Calculations with WC in FLEUR MaX-R8.1 yield the densities of states at the Fermi level of 15 crystals of four elements, which the table collects. The geometries come from an earlier relaxation with PBEsol. Only the mean atomic mass comes from the formula. It is not an outcome of the calculations.

```
crystal     structure  DOS at the Fermi level (states/eV per atom)  mean atomic mass (u)
TaNbSi2Ge2         Cm                                        0.286                    79
ZrNbCN         P4/mmm                                        0.351                    53
TaVSi2Ge2          Cm                                        0.337                    72
Rb2VAsP          Immm                                        0.418                    66
Sr2RuPbO6        I4/m                                        0.226                    58
SrEuTi2O6       Fm-3m                                        0.352                    43
AlBSbAs          Pmm2                                        0.051                    59
HfTi2NiSi4         Pm                                        0.568                    56
TaMoSi2Ge2         Cm                                        0.273                    80
Rb2MoAsP         Immm                                        0.903                    75
TaWSi2Ge2          Cm                                        0.248                    94
TiNbSi3Ge          C2                                        0.257                    50
Sr2RuSnO6        I4/m                                        0.633                    49
NiPtSiGe         P2_1                                        0.384                    89
GaInAsN          P3m1                                        0.344                    68
```

No crystal here exceeds Rb2MoAsP in density of states at the Fermi level, and none falls below AlBSbAs. In this table, the density of states at the Fermi level and the mean atomic mass are not related in any clear way.